For this report I calculated the mean nearest-neighbour distance and surface energy of 8 films with (110) faces with PET-OMAD-S, using UPET 0.3.1, and the results are collected in the table.

```
crystal        crystal structure    film  mean nearest-neighbour distance (Å)  surface energy (J/m²)
Ti2N(110)                 rutile   3.5 Å                                2.012                   2.33
TiSi(110)                   Pnma   7.9 Å                                2.432                   2.03
MgHfN2(110)                I-42d   8.6 Å                                2.018                   1.82
ZnPt(110)                 P4/mmm  10.2 Å                                2.619                   1.70
YPtSb(110)          half-Heusler   6.9 Å                                2.736                   1.29
ZnCdTe2(110)               I-42d  11.1 Å                                2.647                   0.29
Cd3TeSe2(110)             Cmc2_1   8.7 Å                                2.610                   0.26
RbBr(110)              CsCl type  11.5 Å                                3.484                   0.16
```

Crystals with a higher surface energy mostly have a smaller mean nearest-neighbour distance, though this is a tendency and not a strict rule. An example that breaks the pattern is YPtSb(110) compared with Cd3TeSe2(110). Its surface energy (1.29 J/m²) is higher than that of Cd3TeSe2(110) (0.26 J/m²), and still its mean nearest-neighbour distance (2.736 Å) is larger than the 2.610 Å of Cd3TeSe2(110). The mean nearest-neighbour distance ranges from 2.012 Å for Ti2N(110) to 3.484 Å for RbBr(110).